Maximum atomic spin moment and density of states near the Fermi level computed for a set of point defects in crystals that contain iron

The maximum atomic spin moment and density of states near the Fermi level of 17 point defects in crystals that contain iron were computed at the LAK level with VASP. The table below collects the results. These calculations started from structures that had already been relaxed with PBEsol.

| crystal | crystal structure | defect | max. spin moment of an atom (μB) | DOS within 0.4 eV of the Fermi level (states/eV per atom) |
|---|---|---|---|---|
| Fe3Co2Ni | P4/mmm | 16.7% Pt | 3.271 | 0.469 |
| FeCoNiPt | Pmmm | 25% Al | 3.207 | 0.378 |
| Fe5Co4Pt | P4/mmm | 25% Ni | 3.202 | 0.478 |
| Fe3CoNi8 | Pmmm | 12.5% Al | 3.192 | 0.523 |
| MnFe3Ni2 | P4/mmm | 25% Cu | 3.154 | 0.421 |
| Fe3Co4Ni5 | Pm | 20% Au | 3.113 | 0.547 |
| Fe2Co3Ni3 | P4mm | 25% Ru | 3.109 | 0.592 |
| TaFe2 | cubic Laves | Fe-on-Ta antisite, cell of 24 atoms | 3.090 | 0.714 |
| Fe5Ni3 | C222 | 20% Zn, +2% biaxial strain in the (001) plane | 2.995 | 0.620 |
| AlFe3 | Cu3Au type | Fe-on-Al antisite, cell of 32 atoms | 2.994 | 0.505 |
| FeNi | P4/mmm | 25% Cu | 2.932 | 0.494 |
| Fe7Co | Im-3m | 14.3% Zn | 2.799 | 0.321 |
| Ga2Fe6C | P4/mmm | 25% Zn | 2.775 | 0.586 |
| Fe3Ge | Cu3Au type | 25% As | 2.751 | 0.372 |
| Fe | bcc | Nb-doped, cell of 32 atoms | 2.711 | 0.570 |
| Fe3N | P6_322 | C interstitial, cell of 25 atoms | 2.695 | 0.671 |
| LuFe2 | cubic Laves | Cu-doped, cell of 24 atoms | 2.500 | 0.491 |

Fe3Co2Ni with 16.7% Pt had the largest maximum atomic spin moment in the table (3.271 μB), and Cu-doped LuFe2 had the smallest maximum atomic spin moment (2.500 μB). Comparing density of states near the Fermi level with maximum atomic spin moment for these crystals gave no clear tendency in either direction. The 8 crystals that contain nickel had a mean maximum atomic spin moment of 3.122 μB, the others one of 2.835 μB.